Computed effective hole mass and effective electron mass for crystals that contain indium

We calculated the effective hole mass and effective electron mass of 9 crystals that contain indium with RPBE in GPAW. The results are collected in the table. Structural relaxation was done separately, with PBEsol, before these calculations. The mean atomic mass is not a calculated result but follows directly from the formula.

```
crystal     structure  hole mass (mₑ)  electron mass (mₑ)  mean atomic mass (u)
AlInO3            R3c             2.7                0.29                    38
AlGaIn2O6       P-6m2             1.8                0.24                    42
ScAlInN3         P2_1             1.8                0.46                    38
GaInO3       P6_3/mmc             1.6                0.20                    47
Sc3AlIn2N6         Cm             0.8                0.32                    40
GaInTeS        Pmn2_1             0.4                0.25                    86
Al3GaIn4P8       P3m1             0.3                0.20                    54
GaInCdTe4         I-4             0.2                0.11                   115
AlInAs2           R3m             0.1                0.06                    73
```

The effective hole mass ranges from 0.1 mₑ for AlInAs2 to 2.7 mₑ for AlInO3. The mean atomic mass and the effective hole mass tend to run in opposite directions: a higher mean atomic mass usually comes with a smaller effective hole mass.

AlGaIn2O6 and Sc3AlIn2N6 run against this tendency. The mean atomic mass is 42 u for AlGaIn2O6 and 40 u for Sc3AlIn2N6, but the effective hole mass of AlGaIn2O6, 1.8 mₑ, is larger than that of Sc3AlIn2N6, 0.8 mₑ. A mean effective hole mass of 2.0 mₑ is found for the 3 crystals that contain oxygen, against 0.6 mₑ for the remaining ones.

Some of these crystals exist only on paper, and calculations of this kind do not show which of them can be made.